**Crystals of four elements: band gaps**

Table of band gaps for 14 crystals of four elements. The calculations were done in VASP with HSE06. All geometries had been relaxed with r2SCAN before this step. The mean atomic mass doesn't depend on the calculations at all. It follows from the formula.

| crystal | structure | mean atomic mass (u) | band gap (eV) |
|---|---|---|---|
| GaCuSi2O6 | R3 | 29 | 2.358 |
| Mg2Zn5CdO8 | Cm | 38 | 2.474 |
| MgCu2SnS4 | I-42m | 50 | 1.519 |
| CsLaGe2O6 | P4/mmm | 51 | 1.016 |
| Hf2TiNbO8 | I-42m | 52 | 2.168 |
| Lu2YAlO6 | R-3 | 56 | 5.627 |
| NbCu3Se2S2 | Cmm2 | 63 | 2.386 |
| Ta2Nb2VN5 | P-6m2 | 67 | 0.000 |
| AlGaInAs3 | P6_3mc | 73 | 0.972 |
| Ge4SnTe2S3 | R3m | 76 | 0.627 |
| Sr3Zr3In2C2 | P-4m2 | 79 | 0.000 |
| Zn2CdTeSe2 | P3m1 | 88 | 0.751 |
| Ba2MgWSe6 | Fm-3m | 96 | 0.000 |
| GaIn3Te2Se2 | C2 | 103 | 0.688 |

Mean atomic mass and band gap tend to move in opposite directions here: where the mean atomic mass is higher, the band gap is mostly smaller. Compare Zn2CdTeSe2 with Ta2Nb2VN5: mean atomic mass is 88 u and 67 u, band gap is 0.751 eV and 0.000 eV. So Zn2CdTeSe2 has the higher mean atomic mass but the larger band gap. Lu2YAlO6 also goes against the trend when compared with GaCuSi2O6. It has the higher mean atomic mass, 56 u to 29 u, and still its band gap of 5.627 eV is larger than the 2.358 eV found for GaCuSi2O6. Mean band gap: 2.729 eV for the 5 crystals that contain oxygen, 0.771 eV for all others.